The following values of defect formation energy, outward shift of the neighbours and maximum shift of a host atom were computed for 8 point defects in crystals that contain oxygen. All calculations were performed with PET-OMAD-S+D3(BJ) in UPET 0.3.1.

| crystal | crystal structure | defect | defect formation energy (eV) | mean outward shift of neighbours (Å) | max. shift of a host atom (Å) |
|---|---|---|---|---|---|
| Ba3In2SeO5 | P4/mmm | Ba vacancy (12-fold site), cell of 32 atoms | 7.8 | 0.153 | 0.4 |
| Au2O3 | Fdd2 | O vacancy (2-fold site), cell of 29 atoms | 1.0 | -0.167 | 0.2 |
| HfTiO4 | P-42_1m | Ti-on-Hf antisite, cell of 24 atoms | 1.5 | -0.080 | 0.1 |
| GeSnO4 | Cmmm | Ge-on-Sn antisite, cell of 24 atoms | 0.1 | -0.103 | 0.1 |
| Cu7AgO4 | P2/m | Cu vacancy (site 4 of 4), cell of 23 atoms | 0.6 | -0.291 | 0.3 |
| ZrTi2Pb3O9 | Pm | Zr-on-Ti antisite (5-fold site), cell of 30 atoms | -0.6 | 0.095 | 0.1 |
| AlGa2InO6 | R3 | In-on-Al antisite, cell of 40 atoms | 4.2 | 0.166 | 0.2 |
| PbTiO3 | P4mm | Ti vacancy, cell of 29 atoms | 12.0 | 0.214 | 1.2 |

A tendency can be seen in the table: where the defect formation energy is higher, the outward shift of the neighbours is usually larger too. The trend does not hold for the O vacancy in Au2O3 and the Zr-on-Ti antisite in ZrTi2Pb3O9: although the O vacancy in Au2O3 has the higher defect formation energy of the two (1.0 eV against -0.6 eV), its outward shift of the neighbours of -0.167 Å is smaller than the 0.095 Å of the Zr-on-Ti antisite in ZrTi2Pb3O9. The outward shift of the neighbours ranges from -0.291 Å for the Cu vacancy in Cu7AgO4 to 0.214 Å for the Ti vacancy in PbTiO3. All defects are taken as neutral. Their energies refer to atoms exchanged with the pure elements.